Band gap on the k-point mesh and net spin moment per atom for crystals that contain oxygen

For 8 crystals that contain oxygen, VASP 6.6.1 calculations at the r2SCAN level give the band gap on the k-point mesh and net spin moment per atom shown below. Structures were relaxed beforehand with PBE+U. Gaps under 0.1 eV are given as zero. The column of mean atomic mass follows directly from each formula.

| crystal | mean atomic mass (u) | gap on the k-point mesh (eV) | net moment per atom (μB) |
|---|---|---|---|
| NaV4O10 (C2/m) | 25.78 | 0.00 | 0.07 |
| K4Na2Co2O5 (P4_2/mnm) | 30.79 | 1.01 | 0.00 |
| Sr4Fe9O17 (C2) | 37.50 | 0.00 | 0.18 |
| Mn2AgBiO4 (P4/nmm) | 61.34 | 0.00 | 0.00 |
| Cd3FeCoO6 (R-3c) | 49.82 | 0.48 | 0.00 |
| CsMnFeO4 (Cm) | 43.96 | 0.54 | 0.00 |
| NaMnGeO4 (Cmcm) | 30.65 | 0.00 | 0.57 |
| La2Cr2O7 (Cc) | 44.89 | 0.00 | 0.36 |

A larger net spin moment per atom tends to go with a smaller band gap on the k-point mesh.

These calculations do not show whether all of these crystals can be made. Some exist only on paper.